**Point defects in crystals that contain barium: change in volume per atom and density of states near the Fermi level**

The table below lists the change in volume per atom and density of states near the Fermi level of 8 point defects in crystals that contain barium, all of which I calculated with r2SCAN in the unnamed plane-wave code.

```
crystal    crystal structure                      defect  change in volume (%)  DOS within 0.4 eV of the Fermi level (states/eV per atom)
BaSrSi4                P-3m1  In-doped, cell of 24 atoms                  2.45                                                      0.283
Ba2YCu3O7               Pmmm                    8.33% In                  1.95                                                      0.189
BaBiO3                  C2/m                     16.7% N                 -2.62                                                      0.118
BaCu6As2              P4/mmm                      25% Ge                  0.24                                                      0.325
Ba2ZrNbO6             P4/mmm   N-doped, cell of 40 atoms                  0.11                                                      0.176
BaIn9Ir2              P6/mmm  Ru-doped, cell of 24 atoms                 -0.26                                                      0.213
Ba6NO3F2                C2/m   K-doped, cell of 36 atoms                 -0.02                                                      0.161
BaFeO3              P6_3/mmc   S-doped, cell of 30 atoms                  4.24                                                      0.247
```

The largest change in volume per atom in the table belongs to S-doped BaFeO3 (4.24 %), the smallest to BaBiO3 with 16.7% N (-2.62 %). On the whole, the density of states near the Fermi level is higher where the change in volume per atom is larger. N-doped Ba2ZrNbO6 has a larger change in volume per atom than Ru-doped BaIn9Ir2 (0.11 % against -0.26 %), yet its density of states near the Fermi level is lower: 0.176 states/eV per atom against 0.213 states/eV per atom. S-doped BaFeO3 and BaCu6As2 with 25% Ge depart from the tendency as well. Although S-doped BaFeO3 has the larger change in volume per atom of the two (4.24 % versus 0.24 %), its density of states near the Fermi level (0.247 states/eV per atom) is lower than that of BaCu6As2 with 25% Ge (0.325 states/eV per atom).